**Table of computed maximum atomic spin moment and maximum gap near the Fermi level for point defects in crystals that contain oxygen**

Calculations with r2SCAN in the unnamed plane-wave code provided the maximum atomic spin moment and maximum gap near the Fermi level of the 6 point defects in crystals that contain oxygen collected in the following table. Structural relaxation preceded these calculations and was performed with r2SCAN+rVV10.

```
crystal  crystal structure                                     defect  max. spin moment of an atom (μB)  max. gap near the Fermi level (eV)
MgO              rock salt               Mg vacancy, cell of 53 atoms                             0.200                                 5.7
CrO3                  Ama2  O vacancy (site 3 of 3), cell of 31 atoms                             0.673                                 0.9
MoO3                P2_1/m                 Cd-doped, cell of 32 atoms                             1.590                                 0.9
NiIClO8                 R3                  N-doped, cell of 33 atoms                             1.664                                 1.2
HgO                 P3_221                 Co-doped, cell of 24 atoms                             2.494                                 0.4
CuSiO3                Pmma                 Fe-doped, cell of 30 atoms                             3.803                                 0.7
```

The maximum atomic spin moment and the maximum gap near the Fermi level vary largely in opposite directions: a larger maximum atomic spin moment usually coincides with a smaller maximum gap near the Fermi level. N-doped NiIClO8 and the O vacancy in CrO3 do not follow the tendency. The maximum atomic spin moment is 1.664 μB for N-doped NiIClO8 and 0.673 μB for the O vacancy in CrO3, so larger for N-doped NiIClO8, while the maximum gap near the Fermi level of N-doped NiIClO8 (1.2 eV) is larger than that of the O vacancy in CrO3 (0.9 eV). The values of the maximum gap near the Fermi level span the interval between 0.4 eV, found for Co-doped HgO, and 5.7 eV, found for the Mg vacancy in MgO.